**Defect formation energy, outward shift of the neighbours and density of states near the Fermi level computed for point defects in crystals that contain lead**

Values of defect formation energy, outward shift of the neighbours and density of states near the Fermi level for 11 point defects in crystals that contain lead follow. They were calculated with r2SCAN in the unnamed plane-wave code.

| crystal | crystal structure | defect | defect formation energy (eV) | mean outward shift of neighbours (Å) | DOS within 0.4 eV of the Fermi level (states/eV per atom) |
|---|---|---|---|---|---|
| ZrHf2MoPb2 | Immm | Zr vacancy, cell of 35 atoms | 2.5 | -0.07 | 0.583 |
| GePb2 | I-4m2 | Ge-on-Pb antisite (next to 2 Ge and 2 Pb), cell of 30 atoms | -0.7 | -0.22 | 0.237 |
| Ba3HfPb2O9 | P4/mmm | Hf-on-Ba antisite (site 2 of 2), cell of 30 atoms | 4.9 | -0.33 | 0.105 |
| Ca3La3Pb2 | R-3m | Pb vacancy (site 2 of 2), cell of 31 atoms | 3.6 | 0.08 | 0.854 |
| Ge7Pb | Pmm2 | Pb-on-Ge antisite (site 4 of 5), cell of 32 atoms | 0.8 | 0.18 | 0.073 |
| Li7Pb2 | Cmmm | Li-on-Pb antisite (next to 13 Li and 1 Pb), cell of 36 atoms | 1.9 | 0.07 | 0.208 |
| Si2Pb3C | I-4m2 | Pb-on-Si antisite, cell of 30 atoms | 0.2 | 0.21 | 0.223 |
| Si5GeSnPb | Cm | Sn-on-Si antisite (site 3 of 3), cell of 32 atoms | 0.1 | 0.18 | 0.061 |
| GePb4C3 | P-4m2 | C vacancy (site 1 of 2), cell of 31 atoms | -2.9 | -0.19 | 0.226 |
| Ag5Pb2O6 | P-31m | Pb-on-Ag antisite (3-fold site), cell of 26 atoms | -0.4 | -0.08 | 0.151 |
| GePb3C2 | P3m1 | Pb vacancy (next to 1 C), cell of 23 atoms | -0.1 | -0.10 | 0.276 |

Across the table, density of states near the Fermi level and outward shift of the neighbours vary without a clear relation. The Pb vacancy in Ca3La3Pb2 has the highest density of states near the Fermi level (0.854 states/eV per atom), the Sn-on-Si antisite in Si5GeSnPb the lowest density of states near the Fermi level (0.061 states/eV per atom).